## Crystals that contain hafnium: calculated elastic constant C13 and volume per atom

The table below lists the elastic constant C13 and volume per atom of 14 crystals that contain hafnium. I calculated all values with PBE in VASP.

\begin{tabular}{lrrr}
\hline
crystal & structure & C13 (GPa) & volume per atom (Å³) \\
\hline
CaHfS3 & R32 & 49.99 & 23.7 \\
HfGeO4 & I4\_1/a & 121.04 & 10.5 \\
HfTiPb2O6 & P4mm & 76.26 & 13.8 \\
Hf2As2S & P-3m1 & 1.37 & 24.2 \\
MgHfO3 & R3m & 64.18 & 14.1 \\
Hf2P2S & P-3m1 & 47.07 & 19.2 \\
HfSiC2 & P6\_3mc & 92.36 & 13.3 \\
BaCaHf2O6 & P4/mmm & 75.57 & 14.3 \\
HfBe5 & P6/mmm & 54.62 & 10.2 \\
HfTaNbC3 & I4mm & 115.28 & 11.6 \\
MgHfO3 & R-3 & 76.00 & 11.7 \\
Ba2ZrHfO6 & P4/mmm & 80.62 & 15.0 \\
HfWTe8 & P422 & 9.39 & 30.6 \\
ZrHfC2 & P4/mmm & 105.04 & 12.8 \\
\hline
\end{tabular}

As a tendency, the elastic constant C13 falls as the volume per atom rises in this table. HfSiC2 and HfBe5 go against this: with 13.3 Å³ against 10.2 Å³, HfSiC2 has the larger volume per atom, while its elastic constant C13 (92.36 GPa) is higher than that of HfBe5 (54.62 GPa). The elastic constant C13 ranges from 1.37 GPa for Hf2As2S to 121.04 GPa for HfGeO4.